Calculations with PBEsol, carried out in VASP, give the minimum direct gap, ionisation energy and electron affinity of the 9 films with (110) faces listed below.

| crystal | crystal structure | film | minimum direct gap (eV) | ionisation energy (eV) | electron affinity (eV) |
|---|---|---|---|---|---|
| ThSiO4(110) | – | 13 Å, O at the surface | 4.3 | 7.1 | 2.764 |
| SnC(110) | zinc blende | 3.6 Å, H-capped | 3.3 | 5.0 | 2.065 |
| CsK2I3(110) | – | 10 Å, K at the surface | 2.9 | 5.2 | 2.320 |
| Sn2IF3(110) | Cmcm | 8.1 Å | 2.7 | 5.5 | 2.817 |
| Li2Te(110) | antifluorite | 11.5 Å | 2.6 | 5.1 | 2.565 |
| ZnO(110) | zinc blende | 6.4 Å | 1.3 | 6.0 | 4.696 |
| AlN(110) | rock salt | 17.2 Å | 1.3 | 4.6 | 3.348 |
| InSb(110) | zinc blende | 18.4 Å | 0.3 | 4.5 | 4.166 |
| YSc4N5(110) | I4/m | 15.3 Å | 0.3 | 3.9 | 3.657 |

A tendency can be seen for the electron affinity to be smaller in crystals whose minimum direct gap is larger. Compared with CsK2I3(110), ThSiO4(110) has the larger minimum direct gap (4.3 eV against 2.9 eV). Even so, its electron affinity is larger: 2.764 eV against 2.320 eV. In the comparison of ZnO(110) with YSc4N5(110), the tendency is broken once more. Here ZnO(110) has the larger minimum direct gap of the two, at 1.3 eV against 0.3 eV, whereas its electron affinity of 4.696 eV is larger than the 3.657 eV of YSc4N5(110).